We report the maximum shift of a host atom and outward shift of the neighbours of 9 point defects in crystals that contain tin. Each value was calculated with PBEsol, as implemented in GPAW.

```
crystal     crystal structure                                             defect  max. shift of a host atom (Å)  mean outward shift of neighbours (Å)
Li2Ag4GeSn               R-3m                Li-on-Ge antisite, cell of 32 atoms                           0.02                                -0.015
Si6Ge5Sn                 P3m1  Ge-on-Si antisite (site 2 of 6), cell of 36 atoms                           0.04                                 0.040
SnPbSeS                   R3m                Sn-on-Pb antisite, cell of 28 atoms                           0.07                                -0.051
SnSeS                     R3m         Sn vacancy (site 2 of 2), cell of 23 atoms                           0.16                                -0.002
ZrSnS4                     Pc                Sn-on-Zr antisite, cell of 24 atoms                           0.18                                 0.059
InCuSn2P4                 I-4         Sn vacancy (site 1 of 2), cell of 31 atoms                           0.29                                -0.287
Ge4SnTe5                   Cm  Ge-on-Te antisite (site 4 of 5), cell of 30 atoms                           0.32                                -0.253
Si3Ge4Sn                 Amm2                       Sn vacancy, cell of 31 atoms                           0.66                                -0.453
SiSn              zinc blende                       Sn vacancy, cell of 31 atoms                           0.70                                -0.704
```

The largest outward shift of the neighbours in the set belongs to the Sn-on-Zr antisite in ZrSnS4, at 0.059 Å, while the Sn vacancy in SiSn has the smallest outward shift of the neighbours, at -0.704 Å. The maximum shift of a host atom mostly decreases as the outward shift of the neighbours increases. The Sn-on-Zr antisite in ZrSnS4 departs from this trend. Its outward shift of the neighbours is larger than that of the Li-on-Ge antisite in Li2Ag4GeSn (0.059 Å against -0.015 Å), yet its maximum shift of a host atom is larger (0.18 Å against 0.02 Å). Averaged over the 3 crystals that contain silicon, the outward shift of the neighbours is -0.372 Å, against -0.091 Å for the other crystals.